For 9 crystals that contain nickel, the densities of states at the Fermi level were calculated with PBEsol, using Elk. The results are given in the table below. The column of mean atomic mass requires no calculation, as it is determined by the formula.

| crystal | mean atomic mass (u) | DOS at the Fermi level (states/eV per atom) |
|---|---|---|
| ZnNiPb2 (P-3m1) | 134.62 | 0.392 |
| ZnNiSn2 (P-3m1) | 90.37 | 0.384 |
| ZnIn2Ni (P-3m1) | 88.43 | 0.509 |
| ZnNiGe2 (P-3m1) | 67.33 | 0.399 |
| ZnGa2Ni (P-3m1) | 65.88 | 0.516 |
| FeNi3 (Cu3Au type) | 57.98 | 0.766 |
| MnNi (CsCl type) | 56.82 | 0.803 |
| AlNiCu (P3m1) | 49.74 | 0.500 |
| NiO (rock salt) | 37.35 | 0.900 |

Of all crystals listed, NiO has the highest density of states at the Fermi level (0.900 states/eV per atom), while ZnNiSn2 has the lowest (0.384 states/eV per atom). Crystals with a higher density of states at the Fermi level tend to have a lower mean atomic mass. An exception is found in ZnGa2Ni and AlNiCu: although the density of states at the Fermi level of ZnGa2Ni is higher (0.516 states/eV per atom against 0.500 states/eV per atom), its mean atomic mass is higher than that of AlNiCu (65.88 u against 49.74 u). Although the density of states at the Fermi level of ZnNiPb2 (0.392 states/eV per atom) is close to that of ZnNiGe2 (0.399 states/eV per atom), their mean atomic mass differs clearly: 134.62 u against 67.33 u. The series ZnNiGe2 0.399 states/eV per atom, ZnNiSn2 0.384 states/eV per atom, ZnNiPb2 0.392 states/eV per atom exchanges one element for the next member of its group, but the density of states at the Fermi level does not change monotonically along it.